Below are the density of states near the Fermi level, lattice parameter a and Fermi velocity of 11 crystals of the CsCl type. These were computed, not measured. We used TPSS as run in VASP. Unlike the other columns, the mean atomic mass was not computed. It was derived from the formula.

<table>
<tr><th>crystal</th><th>DOS within 0.2 eV of the Fermi level (states/eV per atom)</th><th>a (Å)</th><th>mean atomic mass (u)</th><th>mean Fermi velocity (×10⁵ m/s)</th></tr>
<tr><td>AuPt</td><td>0.78</td><td>3.2014</td><td>196</td><td>4.342</td></tr>
<tr><td>TiNi</td><td>1.38</td><td>2.9786</td><td>53</td><td>3.432</td></tr>
<tr><td>NiAu</td><td>1.28</td><td>3.0294</td><td>128</td><td>2.466</td></tr>
<tr><td>AlRu</td><td>0.80</td><td>2.9912</td><td>64</td><td>5.524</td></tr>
<tr><td>AlNi</td><td>0.41</td><td>2.8699</td><td>43</td><td>7.061</td></tr>
<tr><td>PdSn</td><td>0.45</td><td>3.3298</td><td>113</td><td>8.347</td></tr>
<tr><td>TiRu</td><td>0.25</td><td>3.0618</td><td>74</td><td>7.258</td></tr>
<tr><td>WMo</td><td>0.51</td><td>3.1531</td><td>140</td><td>6.402</td></tr>
<tr><td>LiAg</td><td>0.30</td><td>3.1276</td><td>57</td><td>10.131</td></tr>
<tr><td>VRu</td><td>1.56</td><td>2.9872</td><td>76</td><td>3.106</td></tr>
<tr><td>TiPt</td><td>1.43</td><td>3.1582</td><td>121</td><td>3.899</td></tr>
</table>

The lattice parameter a ranged from 2.8699 Å for AlNi to 3.3298 Å for PdSn. We saw a tendency in the table. Where the mean atomic mass was higher, the lattice parameter a was mostly larger too. WMo went against this. Its mean atomic mass was higher than that of PdSn (140 u against 113 u). Yet its lattice parameter a was smaller: 3.1531 Å against 3.3298 Å.